# Calculated density of states near the Fermi level and formation energy for crystals that contain titanium

For 6 crystals that contain titanium, density of states near the Fermi level and formation energy were computed with r2SCAN+rVV10, using the unnamed code, and are collected below. The column for mean atomic mass is fixed by each formula and was not calculated.

| crystal | DOS within 0.2 eV of the Fermi level (states/eV per atom) | mean atomic mass (u) | formation energy (eV/atom) |
|---|---|---|---|
| Ti2CO2 (I4/mmm) | 0.1 | 27.9 | -1.336 |
| TiNiSi4 (R-3m) | 0.3 | 36.5 | -0.359 |
| TiSiGe (F222) | 0.3 | 49.5 | -0.476 |
| Ti2InN (P6_3/mmc) | 0.5 | 56.1 | -1.268 |
| TiFePb2O6 (P4/mmm) | 0.1 | 61.4 | -1.986 |
| TiNi4Ge3 (Im-3m) | 0.7 | 62.6 | -0.226 |

There is a general tendency for a higher formation energy to come with a higher density of states near the Fermi level. Compared with Ti2InN, TiNiSi4 has a higher formation energy, -0.359 eV/atom against -1.268 eV/atom, and nevertheless a lower density of states near the Fermi level, 0.3 states/eV per atom against 0.5 states/eV per atom.